**Results for point defects in crystals that contain germanium: change in volume per atom and substitution energy**

Here we report calculated change in volume per atom and substitution energy for 13 point defects in crystals that contain germanium. All values come from SevenNet-0 calculations run in SevenNet.

| crystal | crystal structure | defect | change in volume (%) | substitution energy (eV) |
|---|---|---|---|---|
| Si3Ge3N8 | P-6 | Sb-doped, cell of 28 atoms | 2.62 | 2.5 |
| GeS2 | I-42d | In-doped, cell of 48 atoms | 1.03 | 0.3 |
| SiGe5 | Imm2 | Sb-doped, +1% biaxial strain in the (001) plane, cell of 30 atoms | 1.15 | 0.4 |
| SiGe3O8 | C2/m | Al-doped, cell of 36 atoms | 0.13 | −2.3 |
| Si2Ge | Pm | B-doped, cell of 24 atoms | −2.96 | 0.9 |
| WSiGe | I4mm | Al-doped, cell of 27 atoms | 0.48 | −0.1 |
| In2Ge2O7 | C2/m | B-doped, cell of 33 atoms | −4.28 | 0.4 |
| Li4SiGeS6 | Cm | Zn-doped, cell of 36 atoms | −0.81 | 0.8 |
| Si9Ge7 | P3m1 | P-doped, cell of 48 atoms | −0.26 | −0.2 |
| LiTaGeO5 | C2/c | Ga-doped, cell of 32 atoms | 0.82 | 0.9 |
| Ge | diamond | P-doped, cell of 32 atoms | −0.69 | 0.0 |
| MgCu2GeTe4 | I-42m | Pd-doped, cell of 32 atoms | 0.41 | −0.3 |
| In2SiGeO7 | Cm | F-doped, cell of 33 atoms | 2.09 | −0.4 |

Sb-doped Si3Ge3N8 has the highest substitution energy in the table, at 2.5 eV, and Al-doped SiGe3O8 has the lowest substitution energy, at −2.3 eV. We find no clear relation between the substitution energy and the change in volume per atom in this table. The energies below are for neutral defects, where atoms are exchanged with the pure elements.